# Calculated heat capacity at 300 K, linear thermal expansion coefficient at 300 K and minimum optical phonon frequency of crystals of space group P6_3/mmc

UPET calculations with PET-OMAD-S gave the heat capacity at 300 K, linear thermal expansion coefficient at 300 K and minimum optical phonon frequency of the 20 crystals of space group P6_3/mmc in the table.

```
crystal	isobaric heat capacity at 300 K (J/(K·mol of atoms))	linear thermal expansion at 300 K (×10⁻⁶/K)	min. optical phonon at Γ (cm⁻¹)
KLiTe	24.7	41	52.49
K3As	25.8	40	45.22
K3Bi	25.6	36	28.32
SrMg2	25.0	28	55.05
KZnSb	25.0	26	37.70
KCuTe	25.0	25	39.34
Na3As	24.6	24	59.85
SrAgP	24.4	18	78.14
Au	25.7	16	28.12
BaAuSb	25.0	15	44.08
SrLiP	22.7	14	92.06
KNbO2	20.4	10	67.37
GaAgO2	20.3	9	33.01
GaAuO2	20.2	8	52.19
ScOs2	24.0	7	72.76
ZrBeSi	19.5	6	183.73
ScN	18.7	6	276.94
AlInO3	18.4	5	91.74
OsB2	16.3	5	130.31
YCuO2	20.3	2	59.26
```

Of all entries, K3As reaches the highest heat capacity at 300 K, 25.8 J/(K·mol of atoms), while OsB2 has the lowest heat capacity at 300 K, 16.3 J/(K·mol of atoms). Sorting by linear thermal expansion coefficient at 300 K roughly sorts by heat capacity at 300 K as well, with higher heat capacities at 300 K mostly among crystals of larger linear thermal expansion coefficient at 300 K. An exception: KLiTe has a larger linear thermal expansion coefficient at 300 K than Au (41 ×10⁻⁶/K against 16 ×10⁻⁶/K), yet its heat capacity at 300 K is lower (24.7 J/(K·mol of atoms) against 25.7 J/(K·mol of atoms)). The 5 crystals that contain oxygen have a mean heat capacity at 300 K of 19.9 J/(K·mol of atoms), the others one of 23.5 J/(K·mol of atoms).